This table holds volume per atom and density for 10 crystals of space group P2/m. The calculations used PBE as implemented in VASP 6.6.1.

| crystal | volume per atom (Å³) | density (g/cm³) |
|---|---|---|
| Cd4Te2SeS | 25.4 | 6.66 |
| In2TeS | 30.0 | 5.38 |
| Al5Hg | 18.0 | 5.17 |
| CoNiW2Si8 | 14.5 | 6.78 |
| Ir2RuWO8 | 11.1 | 9.95 |
| ScGaSnO5 | 13.0 | 5.02 |
| NiMo | 13.3 | 9.63 |
| Al3Pt | 16.8 | 6.80 |
| LiFe2AgO4 | 12.2 | 4.92 |
| CaGa2C2 | 15.0 | 4.51 |

- The largest volume per atom is found for In2TeS (30.0 Å³), the smallest volume per atom for Ir2RuWO8 (11.1 Å³).
- Sorted by volume per atom, the crystals show no clear pattern in density.
- To get the density in g/cm³, take the mean atomic mass in u, divide by the volume per atom in Å³, and multiply by 1.6605.
- The 3 crystals that contain oxygen have a mean volume per atom of 12.1 Å³. For the others, the mean is 19.0 Å³.